## Computed minimum direct gaps for crystals that contain bismuth

Below are 7 crystals that contain bismuth. Their minimum direct gaps were calculated with PBE. The program was GPAW. Before these calculations, all structures were relaxed with PBEsol. The mean atomic mass is not a result of the calculations. It follows from the formula.

```
crystal	minimum direct gap (eV)	mean atomic mass (u)
Bi2SO2 (I4/mmm)	1.60	96.40
Cs2LiBiBr6 (P4/mmm)	0.67	96.12
Ta2AgBiO7 (P4/mmm)	2.02	71.89
GaInBi2O6 (R3)	1.68	69.85
Sn2Bi2O7 (Fd-3m)	2.97	69.76
GaBiO3 (R-3)	3.09	65.34
YV2BiO8 (I-4m2)	2.98	43.98
```

Crystals with a larger minimum direct gap mostly have a lower mean atomic mass. Not every pair follows the trend. For Bi2SO2, the minimum direct gap is 1.60 eV and the mean atomic mass is 96.40 u. For Cs2LiBiBr6, they are 0.67 eV and 96.12 u. So Bi2SO2 has the larger minimum direct gap but the higher mean atomic mass. The minimum direct gap ranges from 0.67 eV for Cs2LiBiBr6 to 3.09 eV for GaBiO3. Compare Sn2Bi2O7 with YV2BiO8. The minimum direct gap is almost equal, 2.97 eV against 2.98 eV. The mean atomic mass is not, 69.76 u against 43.98 u.